Point defects in crystals that contain silicon and their calculated maximum gap near the Fermi level and distance to the site's neighbours

For 6 point defects in crystals that contain silicon, the maximum gap near the Fermi level and distance to the site's neighbours given below were obtained from PBE calculations performed in the unnamed plane-wave code.

```
crystal   crystal structure                             defect  max. gap near the Fermi level (eV)  mean distance to neighbours (Å)
SiO2                  I-42d          F-doped, cell of 24 atoms                                 4.9                           1.8697
Si3Ge3N8                 Cc         In-doped, cell of 28 atoms                                 2.8                           2.0684
TiSi2O6                  C2          N-doped, cell of 36 atoms                                 2.7                           1.7993
SiSn3C4               P-43m         Ga-doped, cell of 32 atoms                                 1.7                           2.0859
SiP                       –  Te-doped, sheet, cell of 36 atoms                                 1.5                           2.6024
SiC                  P6_3mc          P-doped, cell of 32 atoms                                 1.0                           2.1805
```

Across the table, maximum gap near the Fermi level and distance to the site's neighbours tend to run in opposite directions: crystals with a larger maximum gap near the Fermi level mostly have a smaller distance to the site's neighbours. The tendency does not hold for F-doped SiO2 relative to N-doped TiSi2O6: with 4.9 eV against 2.7 eV, F-doped SiO2 has the larger maximum gap near the Fermi level, but its distance to the site's neighbours of 1.8697 Å is larger than that of N-doped TiSi2O6, 1.7993 Å. F-doped SiO2 has the largest maximum gap near the Fermi level in the table (4.9 eV), and P-doped SiC the smallest maximum gap near the Fermi level (1.0 eV).